### Computed minimum direct gaps of crystals that contain oxygen

We calculate the minimum direct gaps of 16 crystals that contain oxygen with PBEsol+U in Quantum ESPRESSO 7.5 and collect the values in the table below. Before these calculations, PBE relaxes the crystal structures. Unlike the other columns, the mean atomic mass follows directly from the formula.

| crystal | minimum direct gap (eV) | mean atomic mass (u) |
|---|---|---|
| CaV2O6 (C2/m) | 3.0 | 26 |
| TiO2 (P4_2/mnm) | 2.1 | 27 |
| SiGeO4 (Cmmm) | 2.7 | 27 |
| Sr2Si2GeO8 (P4bm) | 3.3 | 33 |
| V2CdO6 (C2/m) | 2.7 | 34 |
| SnSiO4 (Cmmm) | 1.7 | 35 |
| YFeO3 (R3c) | 2.8 | 39 |
| YCoO3 (R3c) | 1.3 | 39 |
| BaSrZr2O6 (Amm2) | 3.5 | 50 |
| Zr2HfSnO8 (I-42m) | 3.6 | 51 |
| HfSi2PbN4O2 (P1) | 1.4 | 53 |
| TaSbO5 (Pm) | 1.7 | 55 |
| Hf3SiO8 (P-43m) | 4.3 | 58 |
| ZrTiPb2O6 (Pmm2) | 2.7 | 65 |
| Hf3SnO8 (P-43m) | 3.8 | 65 |
| TiSnPb2O6 (Imm2) | 2.4 | 68 |

Of all entries, Hf3SiO8 reaches the largest minimum direct gap (4.3 eV), while YCoO3 stays at the smallest (1.3 eV). Across these crystals, the minimum direct gap does not follow the mean atomic mass in any clear way.